### Calculated maximum zone-centre phonon frequency without LO shift and elastic constant C11 of crystals that contain selenium

We calculated the maximum zone-centre phonon frequency without LO shift and elastic constant C11 for 7 crystals that contain selenium with PBE+D3(BJ) in CP2K. The results are given in the table.

| crystal | max. phonon at Γ, no LO shift (cm⁻¹) | C11 (GPa) |
|---|---|---|
| Bi2SeO2 (I4/mmm) | 438.30 | 158.6 |
| Ga2TeSe (P-3m1) | 321.12 | 82.0 |
| GaInSe2 (P6_3mc) | 289.82 | 75.9 |
| In2SeS (R3m) | 262.54 | 69.8 |
| ZnHgSe2 (P3m1) | 209.26 | 72.6 |
| Cd2TeSe (R3m) | 177.36 | 67.6 |
| BaBiSe2Br (I4mm) | 174.97 | 47.4 |

- As a rule, though not without exceptions, the crystals with the higher elastic constant C11 were also those with the higher maximum zone-centre phonon frequency without LO shift.
- One exception was ZnHgSe2. Its elastic constant C11 of 72.6 GPa was higher than the 69.8 GPa of In2SeS, but its maximum zone-centre phonon frequency without LO shift of 209.26 cm⁻¹ was lower than the 262.54 cm⁻¹ of In2SeS.
- Reading down the column, we found the highest maximum zone-centre phonon frequency without LO shift for Bi2SeO2 (438.30 cm⁻¹) and the lowest maximum zone-centre phonon frequency without LO shift for BaBiSe2Br (174.97 cm⁻¹).